Listed below are 14 films that contain indium together with their surface energy, minimum direct gap and electron affinity. These values were obtained from PBE calculations in VASP.

```
crystal           crystal structure    film  surface energy (J/m²)  minimum direct gap (eV)  electron affinity (eV)
Ga2InSb3(010)                  Imm2  13.5 Å                  0.421                      0.5                   4.016
Al2GaInP4(010)                   Cm   7.9 Å                  0.733                      1.7                   4.113
InN(110)                zinc blende  14.3 Å                  1.265                      0.3                   4.873
In2AsP(100)                  Pmn2_1   6.4 Å                  0.540                      0.6                   4.426
GaIn2AsP2(100)                 Imm2   6.2 Å                  0.605                      1.0                   4.541
AlIn2As2P(11-20)               P3m1   6.3 Å                  0.582                      0.8                   4.596
GaIn3Sb4(010)                    Cm   9.2 Å                  0.347                      0.7                   3.914
AlGaInSb3(11-20)               P3m1   9.0 Å                  0.407                      0.9                   3.920
AlInSe3(10-10)                  R32   7.8 Å                  0.045                      1.0                   4.663
InP(10-10)                 wurtzite  14.6 Å                  0.508                      0.9                   4.293
AlInSbN(11-20)                 P3m1   3.9 Å                  0.143                      1.4                   3.666
In3Sb2As(100)                  Imm2   9.2 Å                  0.361                      0.7                   3.953
Ga3In2As5(11-20)                R3m   6.3 Å                  0.503                      0.7                   4.519
YScInN3(11-20)                 P3m1   8.4 Å                  1.973                      0.8                   2.806
```

The minimum direct gap ranges from 0.3 eV for InN(110) to 1.7 eV for Al2GaInP4(010). From these data, no systematic connection between minimum direct gap and electron affinity can be identified. Separating the 5 crystals that contain aluminium from the rest gives mean minimum direct gaps of 1.2 eV and 0.7 eV, respectively.